**Calculation results for point defects in crystals that contain selenium, maximum atomic spin moment and gap between filled and empty levels**

The table covers 8 point defects in crystals that contain selenium. Its columns give the maximum atomic spin moment and gap between filled and empty levels. Every value comes from a calculation with PBE in CP2K 2026.2. Before these calculations, the structures had been relaxed with PBEsol.

| crystal | crystal structure | defect | max. spin moment of an atom (μB) | gap between filled and empty levels (eV) |
|---|---|---|---|---|
| NaPdPSe4 | I4/mcm | P-on-Pd antisite, cell of 28 atoms | 0.544 | 0.000 |
| Zn2HgTe2Se | P3m1 | Te-on-Hg antisite, cell of 24 atoms | 0.862 | 0.000 |
| CdCu2SnSe4 | I-42m | Sn vacancy, cell of 31 atoms | 0.000 | 0.000 |
| ZnSnSe2 | Pm | Sb-doped, cell of 32 atoms | 0.619 | 0.000 |
| MnGeP2Se6 | – | Ge-on-P antisite, sheet, cell of 30 atoms | 4.373 | 0.000 |
| Sb2Se3 | – | Sn-doped, sheet, cell of 35 atoms | 0.145 | 0.026 |
| MnCdSe2 | C2/m | Cd-on-Mn antisite, cell of 32 atoms | 4.602 | 0.321 |
| Na3AsSe3 | P2_13 | I-doped, cell of 28 atoms | 0.669 | 0.406 |

The maximum atomic spin moment ranges from 0.000 μB for the Sn vacancy in CdCu2SnSe4 to 4.602 μB for the Cd-on-Mn antisite in MnCdSe2. No clear trend links the maximum atomic spin moment to the gap between filled and empty levels in these crystals.